Results for films that contain strontium: surface energy and density of states near the Fermi level

The table below lists the surface energy and density of states near the Fermi level of 16 films that contain strontium. All values were calculated with PBEsol in VASP.

```json
[
  {"crystal": "BaSrSi4(100)", "crystal structure": "I-4m2", "film": "6.7 Å", "surface energy (J/m²)": 0.9, "DOS within 0.2 eV of the Fermi level (states/eV per atom)": 0.45},
  {"crystal": "SrCaMg4(10-10)", "crystal structure": "P6_3mc", "film": "11.0 Å", "surface energy (J/m²)": 0.6, "DOS within 0.2 eV of the Fermi level (states/eV per atom)": 0.87},
  {"crystal": "SrRu2As2(100)", "crystal structure": "I4/mmm", "film": "6.2 Å", "surface energy (J/m²)": 1.6, "DOS within 0.2 eV of the Fermi level (states/eV per atom)": 0.59},
  {"crystal": "Sr2FeClO3(100)", "crystal structure": "P4/nmm", "film": "7.7 Å", "surface energy (J/m²)": 0.8, "DOS within 0.2 eV of the Fermi level (states/eV per atom)": 0.21},
  {"crystal": "Sr2Fe2Se2OF2(100)", "crystal structure": "I4/mmm", "film": "8.0 Å", "surface energy (J/m²)": 0.7, "DOS within 0.2 eV of the Fermi level (states/eV per atom)": 0.54},
  {"crystal": "BaSrCuO3(010)", "crystal structure": "Imm2", "film": "6.0 Å", "surface energy (J/m²)": 1.0, "DOS within 0.2 eV of the Fermi level (states/eV per atom)": 0.36},
  {"crystal": "SrAg2(110)", "crystal structure": "Imma", "film": "6.0 Å", "surface energy (J/m²)": 0.8, "DOS within 0.2 eV of the Fermi level (states/eV per atom)": 0.41},
  {"crystal": "SrNiAgAs2(100)", "crystal structure": "I-4m2", "film": "8.5 Å", "surface energy (J/m²)": 0.8, "DOS within 0.2 eV of the Fermi level (states/eV per atom)": 0.51},
  {"crystal": "BaSrRuO4(100)", "crystal structure": "I4mm", "film": "7.8 Å", "surface energy (J/m²)": 1.0, "DOS within 0.2 eV of the Fermi level (states/eV per atom)": 0.65},
  {"crystal": "SrIn2(10-11)", "crystal structure": "P6_3/mmc", "film": "7.6 Å", "surface energy (J/m²)": 0.9, "DOS within 0.2 eV of the Fermi level (states/eV per atom)": 0.81},
  {"crystal": "SrPd2Ge2(100)", "crystal structure": "I4/mmm", "film": "8.7 Å", "surface energy (J/m²)": 1.0, "DOS within 0.2 eV of the Fermi level (states/eV per atom)": 0.57},
  {"crystal": "SrLa(11-20)", "crystal structure": "WC type", "film": "5.8 Å", "surface energy (J/m²)": 0.6, "DOS within 0.2 eV of the Fermi level (states/eV per atom)": 1.68},
  {"crystal": "SrCu2Sb2(100)", "crystal structure": "P4/nmm", "film": "4.5 Å", "surface energy (J/m²)": 0.7, "DOS within 0.2 eV of the Fermi level (states/eV per atom)": 0.41},
  {"crystal": "SrZn2N2(110)", "crystal structure": "P2/m", "film": "7.6 Å", "surface energy (J/m²)": 0.3, "DOS within 0.2 eV of the Fermi level (states/eV per atom)": 0.16},
  {"crystal": "Sr2NbRuO6(100)", "crystal structure": "I4/m", "film": "11.1 Å", "surface energy (J/m²)": 1.4, "DOS within 0.2 eV of the Fermi level (states/eV per atom)": 0.32},
  {"crystal": "Sr2CrO4(001)", "crystal structure": "I4/mmm", "film": "6.3 Å", "surface energy (J/m²)": 0.7, "DOS within 0.2 eV of the Fermi level (states/eV per atom)": 0.42}
]
```

In these data, the density of states near the Fermi level and the surface energy appear unrelated.